**Crystals of space group R3m and their Fermi velocity and volume per atom**

I ran 7 crystals of space group R3m through SIESTA at the LDA level. The table gives their Fermi velocity and volume per atom.

| crystal | mean Fermi velocity (×10⁵ m/s) | volume per atom (Å³) |
|---|---|---|
| ZrTiN2 | 4.404 | 13.109 |
| CrCdTe2 | 3.709 | 30.666 |
| TaWCN | 6.765 | 10.518 |
| Hf2InC | 6.272 | 16.749 |
| ZrMoCN | 5.109 | 10.940 |
| HfTeSe | 2.661 | 25.856 |
| InBSb2 | 4.529 | 25.413 |

Crystals with a higher Fermi velocity mostly have a smaller volume per atom. It's a tendency, not a rule. Compare CrCdTe2 with HfTeSe. CrCdTe2 has a higher Fermi velocity (3.709 ×10⁵ m/s against 2.661 ×10⁵ m/s). Its volume per atom, though, is larger: 30.666 Å³ against 25.856 Å³.